**Results for crystals with the cubic perovskite structure: transverse speed of sound and lattice parameter a**

This table gives the transverse speed of sound and lattice parameter a for 13 crystals with the cubic perovskite structure. The values come from calculations with MACE-MPA-0, done in MACE 0.3.16.

| crystal | transverse speed of sound (km/s) | a (Å) |
|---|---|---|
| RbMnF3 | 2.76 | 4.331 |
| BaNbO3 | 3.33 | 4.151 |
| AlRuO3 | 3.72 | 3.659 |
| RbVF3 | 3.12 | 4.269 |
| CsGeBr3 | 1.81 | 5.632 |
| CsSnCl3 | 1.83 | 5.626 |
| CaNbO3 | 3.80 | 4.038 |
| SrSiO3 | 5.21 | 3.692 |
| CsPbBr3 | 1.34 | 6.013 |
| KPbCl3 | 1.62 | 5.704 |
| SrHfS3 | 2.76 | 4.965 |
| SrNbO3 | 3.68 | 4.079 |
| ZrGeO3 | 2.84 | 4.155 |

The transverse speed of sound ranges from 1.34 km/s for CsPbBr3 to 5.21 km/s for SrSiO3. The table shows an inverse link. A larger lattice parameter a mostly comes with a lower transverse speed of sound. RbVF3 and ZrGeO3 go against this tendency. The lattice parameter a of RbVF3 is larger, 4.269 Å against 4.155 Å. Yet its transverse speed of sound is higher, 3.12 km/s against 2.84 km/s. Among the crystals, 3 contain caesium. Their mean transverse speed of sound is 1.66 km/s, against 3.28 km/s for the rest. Along CaNbO3 3.80 km/s, SrNbO3 3.68 km/s, BaNbO3 3.33 km/s, one element is replaced by the next one down its group. Each step lowers the transverse speed of sound.